For this exercise we take 15 crystals of two elements and tabulate their Young's modulus and volume per atom. Every value was calculated with PBEsol, using Quantum ESPRESSO.

| crystal | structure | Young's modulus (GPa) | volume per atom (Å³) |
|---|---|---|---|
| CsCl | rock salt | 17.4 | 40.88 |
| ZrAl | P4/mmm | 150.6 | 18.74 |
| Be5Pt | F-43m | 384.1 | 8.73 |
| HfBe | CsCl type | 184.9 | 14.81 |
| Li3Ag | Cu3Au type | 32.3 | 16.27 |
| Rh3Ir | Cu3Au type | 481.0 | 13.65 |
| AgI | wurtzite | 18.0 | 33.54 |
| ZnO | zinc blende | 106.8 | 11.78 |
| ZnNi3 | Cu3Au type | 201.5 | 10.89 |
| Al3Cu | I4/mmm | 96.8 | 14.72 |
| Cd2C | antifluorite | 100.1 | 16.18 |
| Si3Sn | Fmm2 | 88.5 | 24.50 |
| CdTe | P6_422 | 45.7 | 30.45 |
| RbO | Immm | 29.0 | 21.56 |
| ZrCu | CsCl type | 77.7 | 16.72 |

The Young's modulus and the volume per atom broadly move in opposite directions: the crystals with a higher Young's modulus are, for the most part, those with a smaller volume per atom. Compare ZrAl with Al3Cu: ZrAl has the higher Young's modulus, 150.6 GPa as against 96.8 GPa, and yet its volume per atom (18.74 Å³) is larger than that of Al3Cu (14.72 Å³). Looking down the Young's modulus column, the values run from 17.4 GPa for CsCl up to 481.0 GPa for Rh3Ir.